For 15 point defects in crystals that contain magnesium we give the defect formation energy and maximum gap near the Fermi level. All values were computed with PBEsol using VASP 6.6.1.

| crystal | crystal structure | defect | defect formation energy (eV) | max. gap near the Fermi level (eV) |
|---|---|---|---|---|
| RbMgF3 | P6_3/mmc | Rb vacancy (site 1 of 2), cell of 29 atoms | 6.6 | 6.9 |
| CaMgO2 | R-3m | O interstitial, cell of 29 atoms | 1.6 | 4.2 |
| MgO | rock salt | O interstitial, cell of 55 atoms | 8.2 | 4.0 |
| MgZnAl2Ga2O8 | Imm2 | Mg-on-Ga antisite, cell of 28 atoms | 0.6 | 3.6 |
| MgGeO3 | R32 | O interstitial, cell of 41 atoms | 2.0 | 2.9 |
| MgSc2O4 | spinel | O vacancy, cell of 27 atoms | 6.7 | 2.6 |
| Mg2GeSnO6 | R3 | Mg vacancy (site 1 of 2), cell of 39 atoms | 9.0 | 2.2 |
| MgZn2O3 | Cmc2_1 | O vacancy (site 3 of 3), cell of 23 atoms | 3.9 | 1.8 |
| MgAl2Se2S2 | I4_1md | Al vacancy, cell of 27 atoms | 5.3 | 1.5 |
| SrMg2N2 | P4mm | Sr vacancy, cell of 29 atoms | 4.0 | 1.1 |
| MgZn2CdO4 | Cm | Zn vacancy (site 1 of 2), cell of 31 atoms | 5.9 | 0.9 |
| Mg3CdTeS3 | P3m1 | S vacancy (next to 3 Cd and 1 Mg), cell of 31 atoms | 3.2 | 0.8 |
| MgZnCdO3 | Cm | H interstitial, +1% biaxial strain in the (11-20) plane, cell of 25 atoms | 1.1 | 0.7 |
| Mg2HgTe2Se | I-4m2 | Hg-on-Mg antisite, +2.4% biaxial strain in the (001) plane, cell of 30 atoms | 1.7 | 0.6 |
| Mg3Zn2S5 | I4/mmm | S vacancy (next to 4 Mg and 2 Zn), cell of 49 atoms | 2.9 | 0.5 |

No clear link between the defect formation energy and the maximum gap near the Fermi level can be seen here. The Mg vacancy in Mg2GeSnO6 has the highest defect formation energy in the table (9.0 eV) and the Mg-on-Ga antisite in MgZnAl2Ga2O8 the lowest (0.6 eV).

Defect energies here are for neutral defects, with atoms exchanged with the pure elements.